## Table of effective electron mass and minimum direct gap for crystals that contain aluminium

For 14 crystals that contain aluminium, the effective electron mass and minimum direct gap were calculated with RPBE using SIESTA. The values are given below. Geometries were taken from a previous relaxation with PBEsol. Unlike the other columns, the mean atomic mass is taken from the formula rather than from the calculations.

| crystal | structure | electron mass (mₑ) | mean atomic mass (u) | minimum direct gap (eV) |
|---|---|---|---|---|
| ScAlO3 | R3c | 3.23 | 24 | 4.87 |
| ScAl2GaO6 | Cm | 0.47 | 26 | 3.90 |
| LaYAl2O6 | I-42m | 0.65 | 38 | 3.77 |
| YAl2GaO6 | Cm | 0.38 | 31 | 3.45 |
| AlGa2InO6 | R3 | 0.26 | 38 | 2.91 |
| Al2GaBiO6 | Pm | 2.67 | 43 | 2.72 |
| YAl2GaO6 | Pm | 0.42 | 31 | 2.28 |
| BaTiAl2O6 | R32 | 1.09 | 34 | 1.69 |
| AlGa4InP6 | R3 | 0.17 | 51 | 1.50 |
| TaNbAl2S8 | C2 | 0.77 | 49 | 1.48 |
| AlGa2InS6 | R3 | 0.12 | 47 | 1.42 |
| Al5In2As7 | I-4m2 | 0.13 | 64 | 1.39 |
| AlGaIn4P6 | P3m1 | 0.15 | 62 | 0.73 |
| Al4Ga4Sb3As5 | Pm | 0.09 | 70 | 0.41 |

The smallest minimum direct gap is obtained for Al4Ga4Sb3As5 (0.41 eV) and the largest minimum direct gap for ScAlO3 (4.87 eV). A larger minimum direct gap mostly goes together with a lower mean atomic mass in this table. Exceptions exist, such as LaYAl2O6 compared with YAl2GaO6 (Pm). The minimum direct gap of LaYAl2O6 (3.77 eV) is larger than that of YAl2GaO6 (Pm) (2.28 eV), but its mean atomic mass (38 u) is higher than 31 u. When only the 8 crystals that contain oxygen are considered, the mean minimum direct gap is 3.20 eV. The rest average 1.16 eV.